### Volume per atom, formation energy and density in crystals that contain tantalum

Here we compare volume per atom, formation energy and density for 11 crystals that contain tantalum. The values come from calculations with HSE06, run in the unnamed code. The calculations do not give the mean atomic mass. It follows directly from the formula.

```
crystal,volume per atom (Å³),formation energy (eV/atom),mean atomic mass (u),density (g/cm³)
Ta7NbN8 (P-6m2),10.49,-1.211,92.0,14.56
TaVO5 (P-1),11.14,-2.571,44.6,6.64
ScHfTaO6 (P4_2nm),12.06,-3.420,55.6,7.65
Ta2Nb4C3 (P-3m1),13.85,-0.711,85.5,10.25
TaPd3Rh5 (Imm2),14.25,-0.307,112.8,13.14
TaMoSi (Fmmm),15.11,-0.455,101.7,11.18
Ta3MoSi2 (Fmm2),15.58,-0.571,115.8,12.35
Ti2TaMo3 (P4/mmm),15.87,-0.012,94.1,9.84
TaNb2Mo3 (P4/mmm),16.46,-0.159,109.1,11.01
Ta4W5 (P-3m1),16.66,-0.113,182.6,18.20
Hf6Ta (I4/mmm),22.26,0.163,178.8,13.34
```

- As a rule, a larger volume per atom goes with a higher formation energy. Some crystals may not follow it.
- Not every crystal fits. ScHfTaO6 has a larger volume per atom than Ta7NbN8 (12.06 Å³ against 10.49 Å³), but a lower formation energy (−3.420 eV/atom against −1.211 eV/atom).
- Another case goes against the trend. Compare Ta3MoSi2 with TaPd3Rh5. For volume per atom, Ta3MoSi2 leads with 15.58 Å³, while TaPd3Rh5 has 14.25 Å³. For formation energy, the order does not follow: Ta3MoSi2 has −0.571 eV/atom, TaPd3Rh5 has −0.307 eV/atom, so the value for Ta3MoSi2 is lower.
- At the top of the range is Hf6Ta, with the largest volume per atom: 22.26 Å³. At the bottom is Ta7NbN8, with 10.49 Å³.